This file covers 6 crystals that contain iridium. Their maximum zone-centre phonon frequency without LO shift and density are results of calculations with PBEsol in GPAW, not measured values.

| crystal | max. phonon at Γ, no LO shift (cm⁻¹) | density (g/cm³) |
|---|---|---|
| Ir3Pb (Cu3Au type) | 173 | 20.443 |
| SrIr2 (cubic Laves) | 195 | 14.037 |
| CuIr (R-3m) | 266 | 16.348 |
| Ti5Ir3 (P4/mmm) | 339 | 11.423 |
| Al2CoIr (Heusler) | 361 | 10.133 |
| Co3IrSi3Ge (R3) | 413 | 9.350 |

The maximum zone-centre phonon frequency without LO shift and the density broadly move in opposite directions: where the maximum zone-centre phonon frequency without LO shift is higher, the density is usually lower. CuIr and SrIr2 run against the tendency: with a maximum zone-centre phonon frequency without LO shift of 266 cm⁻¹ against 195 cm⁻¹, CuIr has the higher maximum zone-centre phonon frequency without LO shift, whereas its density, 16.348 g/cm³ against 14.037 g/cm³, is higher. Within the table, the maximum zone-centre phonon frequency without LO shift is highest for Co3IrSi3Ge, at 413 cm⁻¹, and lowest for Ir3Pb, at 173 cm⁻¹.